# Crystals of space group Cm: mean nearest-neighbour distance and minimum direct gap

Calculations with PBEsol in VASP gave the mean nearest-neighbour distance and minimum direct gap of 9 crystals of space group Cm shown in the table.

<table>
<tr><th>crystal</th><th>mean nearest-neighbour distance (Å)</th><th>minimum direct gap (eV)</th></tr>
<tr><td>Pb7Te3Se3S</td><td>3.0344</td><td>0.3</td></tr>
<tr><td>Al2GaIn2Sb5</td><td>2.6912</td><td>0.3</td></tr>
<tr><td>Ge4TeSe2S</td><td>2.6254</td><td>0.3</td></tr>
<tr><td>Cd5PbSe4S2</td><td>2.6014</td><td>1.3</td></tr>
<tr><td>ZnCd3HgSe5</td><td>2.5619</td><td>0.2</td></tr>
<tr><td>Zn5Te3Se2</td><td>2.5179</td><td>1.0</td></tr>
<tr><td>AlInSe3</td><td>2.5136</td><td>1.1</td></tr>
<tr><td>AlGa5In2N8</td><td>1.9510</td><td>1.2</td></tr>
<tr><td>Y2SiGeO7</td><td>1.7833</td><td>4.5</td></tr>
</table>

Of all entries, Pb7Te3Se3S has the largest mean nearest-neighbour distance, at 3.0344 Å, and Y2SiGeO7 the smallest, at 1.7833 Å. Minimum direct gap and mean nearest-neighbour distance tend to move in opposite directions across the table. One exception: minimum direct gap is 0.3 eV for Pb7Te3Se3S and 0.2 eV for ZnCd3HgSe5, while mean nearest-neighbour distance is 3.0344 Å for Pb7Te3Se3S and 2.5619 Å for ZnCd3HgSe5, so the mean nearest-neighbour distance of Pb7Te3Se3S is larger despite its larger minimum direct gap. Likewise, Cd5PbSe4S2 (minimum direct gap 1.3 eV, mean nearest-neighbour distance 2.6014 Å) and Zn5Te3Se2 (minimum direct gap 1.0 eV, mean nearest-neighbour distance 2.5179 Å) do not follow the tendency: Cd5PbSe4S2 has the larger minimum direct gap, but its mean nearest-neighbour distance is larger.

Some of these crystals exist only on paper. Calculations of this kind cannot show which of them can be made.